The data set covers 10 crystals of the CsCl type. Their Fermi velocity, lattice parameter a and density of states near the Fermi level are computed values, from PBE calculations run in VASP. Mean atomic mass depends only on the formula, so it is listed as given rather than computed.

| crystal | mean Fermi velocity (×10⁵ m/s) | a (Å) | DOS within 0.2 eV of the Fermi level (states/eV per atom) | mean atomic mass (u) |
|---|---|---|---|---|
| TiAl | 2.7 | 3.1852 | 1.18 | 37 |
| ZrAl | 3.4 | 3.3872 | 1.14 | 59 |
| MgAg | 12.6 | 3.3338 | 0.29 | 66 |
| BSb | 13.6 | 3.2003 | 0.49 | 66 |
| ZrTi | 3.0 | 3.4171 | 2.19 | 70 |
| InSi | 12.9 | 3.4931 | 0.51 | 71 |
| MnRu | 5.0 | 2.9911 | 0.62 | 78 |
| ZrRh | 5.4 | 3.2963 | 0.97 | 97 |
| YAu | 6.1 | 3.6034 | 0.60 | 143 |
| HgTe | 7.4 | 3.8074 | 0.79 | 164 |

Across the set, Fermi velocity ranges from 2.7 ×10⁵ m/s for TiAl to 13.6 ×10⁵ m/s for BSb. On the whole, density of states near the Fermi level and Fermi velocity move in opposite directions: where the density of states near the Fermi level is higher, the Fermi velocity tends to be lower. BSb and MgAg go against this tendency. The density of states near the Fermi level of BSb is higher (0.49 states/eV per atom compared with 0.29 states/eV per atom), but its Fermi velocity, at 13.6 ×10⁵ m/s, is higher than the 12.6 ×10⁵ m/s of MgAg.